# The calculated shortest interatomic distance, width of the top valence band and density of a set of crystals that contain lead

Using PBEsol in the unnamed code, we calculated the shortest interatomic distance, width of the top valence band and density of 12 crystals that contain lead, and the results are collected in the table below. Mean atomic masses come straight from the formulae rather than from the calculations.

```
crystal	shortest distance (Å)	mean atomic mass (u)	top valence band width (eV)	density (g/cm³)
PbSe (rock salt)	3.05	143.09	3.32	8.4
PbTe (rock salt)	3.22	167.40	2.86	8.3
CsPbCl3 (cubic perovskite)	2.81	89.29	2.47	4.2
PbF2 (fluorite)	2.55	81.73	2.08	7.9
PbS (zinc blende)	2.83	119.63	2.03	5.7
PbS (P6_3/mmc)	2.86	119.63	2.02	6.3
PbO (P4/nmm)	2.31	111.60	1.71	10.0
PbTiO3 (P4mm)	1.76	60.61	1.52	7.9
PbTiO3 (cubic perovskite)	1.96	60.61	1.34	8.4
PbBrF (PbFCl type)	2.52	102.03	1.29	8.1
PbZrO3 (R3c)	2.04	69.28	0.74	8.1
BaPbO3 (Imma)	2.18	78.51	0.39	8.3
```

A larger shortest interatomic distance tends to go with a higher mean atomic mass in this table. The trend is not without exceptions. The shortest interatomic distance of CsPbCl3 is larger than that of PbO, 2.81 Å compared with 2.31 Å, but the mean atomic mass of CsPbCl3 is lower: 89.29 u against 111.60 u. No crystal in the table has a shortest interatomic distance above that of PbTe, which comes to 3.22 Å, and none falls below that of PbTiO3 (P4mm), at 1.76 Å. If the table is split in two, the 5 crystals that contain oxygen average 2.05 Å in shortest interatomic distance, while the remaining ones average 2.83 Å.